### Table of elastic constant C11 and product of resistivity and mean free path for crystals of three elements

Listed below are 11 crystals of three elements together with their elastic constant C11 and product of resistivity and mean free path, as obtained from calculations with PBEsol in the unnamed plane-wave code.

| crystal | structure | C11 (GPa) | resistivity × mean free path (×10⁻¹⁶ Ω m²) |
|---|---|---|---|
| Co2RuMo | P4/mmm | 458.4 | 8.69 |
| AlCuIr | P3m1 | 332.0 | 10.26 |
| ZrNbMo2 | Heusler | 307.0 | 5.24 |
| NiIrRu2 | P3m1 | 574.5 | 5.97 |
| Ca3GeN | Pm-3m | 108.0 | 18.67 |
| SrCdGe | P-6m2 | 104.6 | 26.55 |
| TiNb2Al | P4/mmm | 174.1 | 9.59 |
| Ti2CuMo | P4/mmm | 245.2 | 8.53 |
| SrRhGe3 | I4mm | 143.5 | 18.31 |
| AlCu2Ru | Heusler | 181.3 | 9.71 |
| WGeC2 | P-4m2 | 292.9 | 8.47 |

The data suggest an inverse link between elastic constant C11 and product of resistivity and mean free path, in the sense that a smaller product of resistivity and mean free path is mostly found together with a higher elastic constant C11. Against this tendency, AlCuIr has a higher elastic constant C11 than Ti2CuMo (332.0 GPa and 245.2 GPa) but a larger product of resistivity and mean free path (10.26 ×10⁻¹⁶ Ω m² and 8.53 ×10⁻¹⁶ Ω m²). The largest product of resistivity and mean free path in the table belongs to SrCdGe (26.55 ×10⁻¹⁶ Ω m²), whereas the smallest product of resistivity and mean free path is found for ZrNbMo2 (5.24 ×10⁻¹⁶ Ω m²).